Computed band gap, electron affinity, surface energy and ionisation energy for films with (11-20) faces

For 14 films with (11-20) faces, we calculated the band gap, electron affinity, surface energy and ionisation energy with PBE, using GPAW, and the results are collected in the table below.

```
crystal          crystal structure    film  band gap (eV)  electron affinity (eV)  surface energy (J/m²)  ionisation energy (eV)
Si3Ge4C(11-20)                P3m1   7.6 Å          0.314                   4.448                  0.718                   4.763
CuAgBr2(11-20)                 R3m   4.2 Å          1.311                   3.706                  0.041                   5.017
ZnHgSeS(11-20)                 R3m   8.3 Å          1.199                   4.563                  0.217                   5.762
Ga2InAs3(11-20)               P3m1   4.2 Å          1.528                   3.689                  0.386                   5.218
SrCuP(11-20)              P6_3/mmc   4.1 Å          0.894                   2.461                  0.816                   3.354
YScInN3(11-20)                P3m1  10.1 Å          0.961                   2.723                  1.856                   3.684
ScAlN2(11-20)                 P3m1   6.7 Å          2.188                   2.164                  1.426                   4.352
AlBPN(11-20)                  P3m1   9.5 Å          1.622                   3.432                  1.217                   5.054
ZnS(11-20)                wurtzite   3.8 Å          3.095                   3.234                  0.297                   6.329
InTlP2(11-20)                  R3m  10.7 Å          0.542                   4.514                  0.490                   5.056
MgCd2Te3(11-20)               P3m1   7.0 Å          1.736                   3.693                  0.260                   5.429
Mg3TeSeS(11-20)               P3m1   8.6 Å          2.319                   3.398                  0.346                   5.717
Ga2BAs3(11-20)                P3m1   3.9 Å          1.661                   3.771                  0.316                   5.431
MgGeN2(11-20)                 P3m1   8.1 Å          0.709                   4.225                  1.085                   4.935
```

In general, the surface energy is lower where the ionisation energy is higher, although the trend is not strict. An exception is Mg3TeSeS(11-20): its ionisation energy is higher than that of CuAgBr2(11-20) (5.717 eV against 5.017 eV), yet its surface energy is higher (0.346 J/m² against 0.041 J/m²). For the 3 crystals that contain sulfur, the mean ionisation energy comes to 5.936 eV, against 4.754 eV for all others.